Calculated maximum gap near the Fermi level and distance to the site's neighbours for point defects in crystals that contain magnesium

For 9 point defects in crystals that contain magnesium, the maximum gap near the Fermi level and distance to the site's neighbours were computed at the PBEsol level in the unnamed plane-wave code and are listed here.

```
crystal	crystal structure	defect	max. gap near the Fermi level (eV)	mean distance to neighbours (Å)
MgSiO3	Pnma	S-doped, cell of 40 atoms	4.140	2.1934
MgSnO3	R-3	Si-doped, cell of 40 atoms	2.802	1.8454
MgZnGe2O6	R3	F-doped, cell of 40 atoms	2.660	2.1052
MgPSe3	–	12.5% Si, sheet	2.002	2.2493
Mg3BN3	P6_3/mmc	In-doped, cell of 56 atoms	1.159	1.9229
MgZn5Te3S3	Pm	Li-doped, cell of 24 atoms	0.712	2.5322
MgPbO3	R3c	Cu-doped, cell of 40 atoms	0.595	2.0829
MgZn4CdO6	Cm	Ga-doped, cell of 24 atoms	0.586	1.9023
MgZnO2	P3m1	11.1% Mn	0.575	2.0293
```

Li-doped MgZn5Te3S3 came out with the largest distance to the site's neighbours, 2.5322 Å, while Si-doped MgSnO3 had the smallest distance to the site's neighbours, 1.8454 Å. We found no clear connection between the maximum gap near the Fermi level and the distance to the site's neighbours of these crystals. The 6 crystals that contain oxygen had a mean distance to the site's neighbours of 2.0264 Å, the others one of 2.2348 Å.